Calculated Debye temperature, maximum zone-centre phonon frequency without LO shift and linear thermal expansion coefficient at 300 K of crystals that contain silicon

This table holds Debye temperature, maximum zone-centre phonon frequency without LO shift and linear thermal expansion coefficient at 300 K of 11 crystals that contain silicon, all worked out by calculation in UPET with PET-OMAD-S.

| crystal | structure | elastic Debye temperature (K) | max. phonon at Γ, no LO shift (cm⁻¹) | linear thermal expansion at 300 K (×10⁻⁶/K) |
|---|---|---|---|---|
| Y2Si2O7 | C2/m | 544 | 1052.55 | 1.45 |
| Si3GeO8 | Cmmm | 1015 | 887.63 | 4.57 |
| TiSi3O8 | Cmmm | 1032 | 887.36 | 4.87 |
| TiCoSi | Pnma | 568 | 449.69 | 7.92 |
| LaIr2Si2 | I4/mmm | 388 | 404.70 | 4.46 |
| ZrNiSi | Pnma | 507 | 400.51 | 8.54 |
| NbPdSi | Pnma | 417 | 378.49 | 9.24 |
| ZrPtSi | Pnma | 386 | 371.64 | 8.62 |
| ZrPdSi | Pnma | 437 | 356.54 | 8.82 |
| Mo3Si | Pm-3n | 527 | 340.07 | 5.59 |
| Pd2Si | antifluorite | 271 | 320.29 | 10.04 |

As a rule, though with exceptions, a crystal with a higher maximum zone-centre phonon frequency without LO shift here has a smaller linear thermal expansion coefficient at 300 K. Not every pair follows the tendency. NbPdSi has a higher maximum zone-centre phonon frequency without LO shift than Mo3Si (378.49 cm⁻¹ and 340.07 cm⁻¹), but its linear thermal expansion coefficient at 300 K is larger (9.24 ×10⁻⁶/K and 5.59 ×10⁻⁶/K).

The maximum zone-centre phonon frequency without LO shift hardly differs between LaIr2Si2 and ZrNiSi, 404.70 cm⁻¹ and 400.51 cm⁻¹. Their linear thermal expansion coefficient at 300 K does: 4.46 ×10⁻⁶/K and 8.54 ×10⁻⁶/K. Pd2Si has the largest linear thermal expansion coefficient at 300 K in the table, at 10.04 ×10⁻⁶/K, and Y2Si2O7 the smallest, at 1.45 ×10⁻⁶/K. There is no steady trend in the linear thermal expansion coefficient at 300 K across ZrNiSi 8.54 ×10⁻⁶/K, ZrPdSi 8.82 ×10⁻⁶/K, ZrPtSi 8.62 ×10⁻⁶/K, a series in which one element descends one group.